### Calculated shortest interatomic distance and density of crystals that contain sodium

The table lists the shortest interatomic distance and density of 13 crystals that contain sodium, all calculated with r2SCAN in the unnamed code.

```
crystal	shortest distance (Å)	density (g/cm³)
NaScTl2F6 (Fm-3m)	2.02	6.22
NaBr (rock salt)	2.97	3.25
NaI (CsCl type)	3.50	3.78
Na2PdH4 (I4/mmm)	1.64	2.87
NaZnCl3 (cubic perovskite)	2.43	2.82
NaI (rock salt)	3.23	3.69
Cs2NaScCl6 (Fm-3m)	2.49	3.12
NaCl (rock salt)	2.80	2.20
NaCl (zinc blende)	2.67	1.65
NaMgF3 (cubic perovskite)	1.94	2.95
NaNbO3 (cubic perovskite)	1.97	4.42
NaI (zinc blende)	3.07	2.80
NaAu2 (cubic Laves)	2.78	11.45
```

The largest shortest interatomic distance in the table belongs to NaI (CsCl type) (3.50 Å), the smallest to Na2PdH4 (1.64 Å). No clear link between the shortest interatomic distance and the density appears among these crystals. With a shortest interatomic distance of 2.80 Å for NaCl (rock salt) and 2.78 Å for NaAu2, the two are almost alike in this respect, while their densities of 2.20 g/cm³ and 11.45 g/cm³ differ clearly.